Here are the surface energy, minimum direct gap, mean nearest-neighbour distance and electron affinity I got for 10 films with (11-20) faces. All values were calculated in GPAW with PBEsol.

| crystal | crystal structure | film | surface energy (J/m²) | minimum direct gap (eV) | mean nearest-neighbour distance (Å) | electron affinity (eV) |
|---|---|---|---|---|---|---|
| CaMgTe2(11-20) | P3m1 | 9.5 Å | 0.304 | 2.5 | 2.812 | 2.962 |
| CdPbSe2(11-20) | R-3m | 8.3 Å | 0.371 | 1.4 | 2.674 | 3.876 |
| GaSb(11-20) | wurtzite | 10.8 Å | 0.495 | 1.0 | 2.628 | 3.893 |
| ZnAlSbTe(11-20) | R3m | 4.3 Å | 0.415 | 1.9 | 2.588 | 3.510 |
| Cd2AsCl(11-20) | R3m | 4.4 Å | 0.149 | 2.2 | 2.520 | 3.731 |
| AlInSe3(11-20) | R3c | 13.3 Å | 0.415 | 0.9 | 2.500 | 5.068 |
| AlBP2(11-20) | R3m | 3.5 Å | 0.640 | 1.6 | 1.982 | 4.153 |
| AlInO3(11-20) | R3c | 10.3 Å | 1.423 | 1.8 | 1.917 | 4.804 |
| VGaC2(11-20) | P6_3mc | 5.0 Å | 2.085 | 0.5 | 1.883 | 4.182 |
| LiBC(11-20) | P6_3/mmc | 4.1 Å | 3.199 | 0.8 | 1.695 | 3.753 |

The mean nearest-neighbour distance ranged from 1.695 Å for LiBC(11-20) up to 2.812 Å for CaMgTe2(11-20). There was a general tendency for a larger mean nearest-neighbour distance to go with a lower surface energy. This did not hold for CdPbSe2(11-20) compared with Cd2AsCl(11-20). With a larger mean nearest-neighbour distance of 2.674 Å against 2.520 Å, CdPbSe2(11-20) still had a higher surface energy, 0.371 J/m² against 0.149 J/m².